Formation energy, reflectance at 589 nm and extinction coefficient at 589 nm of crystals that contain zinc

Using VASP 6.6.1 at the r2SCAN level, we calculated the formation energy, reflectance at 589 nm and extinction coefficient at 589 nm of 10 crystals that contain zinc. The values are listed below.

\begin{tabular}{lrrr}
\hline
crystal & formation energy (eV/atom) & reflectance at 589 nm (\%) & extinction coefficient at 589 nm \\
\hline
ZnS (rock salt) & -0.669 & 27.95 & 0.0 \\
ZnCuTe2 (P3m1) & -0.283 & 6.92 & 0.3 \\
ZnCdC2N4 (R-3m) & -0.084 & 14.15 & 0.0 \\
Ta2ZnO6 (P4\_2/mnm) & -2.812 & 16.56 & 0.0 \\
Zn4SiGeO8 (I-4) & -2.016 & 9.08 & 0.0 \\
ZnCdC2N4 (P-3m1) & -0.084 & 14.12 & 0.0 \\
ZnSe (rock salt) & -0.525 & 32.47 & 0.1 \\
Zn3Cd2TeS4 (R3m) & -0.757 & 21.29 & 0.1 \\
ZnCuO2 (P3m1) & -1.075 & 9.33 & 0.6 \\
Zn3Be2TeS4 (R3m) & -0.875 & 19.00 & 0.0 \\
\hline
\end{tabular}

At the top of the range for reflectance at 589 nm is ZnSe, with 32.47 %. At the bottom is ZnCuTe2, with 6.92 %. No clear trend links the reflectance at 589 nm to the extinction coefficient at 589 nm in these results. For the 3 crystals that contain sulfur, the mean reflectance at 589 nm comes to 22.75 %. For all other crystals it is 14.66 %.